### Calculated values of maximum gap near the Fermi level and defect formation energy across point defects in crystals that contain oxygen

The table lists the maximum gap near the Fermi level and defect formation energy of 8 point defects in crystals that contain oxygen. We calculate all values with PBE in VASP.

```
crystal	crystal structure	defect	max. gap near the Fermi level (eV)	defect formation energy (eV)
YNbO4	P2/c	Y-on-Nb antisite, cell of 24 atoms	3.5	3.701
LaCuO2	R-3m	Cu vacancy, cell of 31 atoms	2.7	1.478
Mg5Zn2O7	C2/m	O vacancy (next to 4 Mg and 2 Zn), cell of 41 atoms	2.5	5.286
Al2GaInO6	Cm	O vacancy (next to 1 Ga), cell of 29 atoms	2.5	3.526
HfGe2SnO8	I-4	H interstitial, cell of 25 atoms	2.0	1.459
MgZn4O5	Cm	O vacancy (site 2 of 5), cell of 29 atoms	1.7	4.652
GaInO3	R-3	In vacancy, cell of 39 atoms	1.5	7.614
TiFeO3	R3c	Fe vacancy, cell of 39 atoms	0.8	-0.297
```

The table spans maximum gap near the Fermi level values between 0.8 eV, for the Fe vacancy in TiFeO3, and 3.5 eV, for the Y-on-Nb antisite in YNbO4. The entries do not reveal a consistent dependence of the defect formation energy on the maximum gap near the Fermi level.

The defects carry no charge, and we compute their energies with the pure elements as the reservoir for exchanged atoms.